Table of substitution energy and distance to the site's neighbours for 17 point defects in crystals that contain tellurium. The calculations were done in UPET 0.3.1 with PET-MAD-S 1.6+D3(BJ).

```
crystal      crystal structure                                                              defect  substitution energy (eV)  mean distance to neighbours (Å)
Bi2Sb2Te5Se                P-1                                          Mg-doped, cell of 30 atoms                     -1.45                           2.9544
GaCuTe2                  I-42d                                          Pb-doped, cell of 32 atoms                      1.16                           2.9514
As2Te3                    C2/m                                          Mg-doped, cell of 30 atoms                     -1.94                           2.9105
ZnTe               zinc blende                                          In-doped, cell of 32 atoms                      0.47                           2.7865
MoTeS                    P-3m1                                          Sb-doped, cell of 24 atoms                      0.44                           2.7624
Mo2TeS3                  P-6m2                                          Sb-doped, cell of 36 atoms                      0.40                           2.7550
Mo4Te3Se5                 P3m1                                          Sb-doped, cell of 36 atoms                      1.45                           2.7367
W4TeSe6S                  P3m1                                           I-doped, cell of 48 atoms                      0.78                           2.7275
WTeSe                       Cm                                          Nb-doped, cell of 24 atoms                     -1.45                           2.7241
GaTlTeSe                   R3m                                          Bi-doped, cell of 28 atoms                      0.95                           2.6956
CdHg3Te4                  Pmm2                                          Al-doped, cell of 32 atoms                     -0.82                           2.6543
ZnCd3Te2Se2               P3m1                                          Al-doped, cell of 32 atoms                     -0.07                           2.6237
W3MoTe8                   Pmm2                                          Br-doped, cell of 24 atoms                      0.03                           2.5730
WMoTeS3                   P3m1                                          Se-doped, cell of 36 atoms                      0.41                           2.5318
In4TeSe2S                 P3m1                                          Al-doped, cell of 32 atoms                     -0.19                           2.5199
W2TeS3                    P3m1                                           P-doped, cell of 24 atoms                      1.44                           2.4347
Ga2TeSe                    R3m  As-doped, −1% biaxial strain in the (0001) plane, cell of 28 atoms                      0.48                           2.4007
```

Mg-doped Bi2Sb2Te5Se comes out with the largest distance to the site's neighbours, 2.9544 Å. The smallest distance to the site's neighbours belongs to As-doped Ga2TeSe, at 2.4007 Å. In this table, distance to the site's neighbours and substitution energy don't show any clear relation. The distance to the site's neighbours of I-doped W4TeSe6S (2.7275 Å) is almost that of Nb-doped WTeSe (2.7241 Å), while the substitution energy is 0.78 eV for I-doped W4TeSe6S and -1.45 eV for Nb-doped WTeSe. The defects are neutral, and their energies are for atoms exchanged with the pure elements.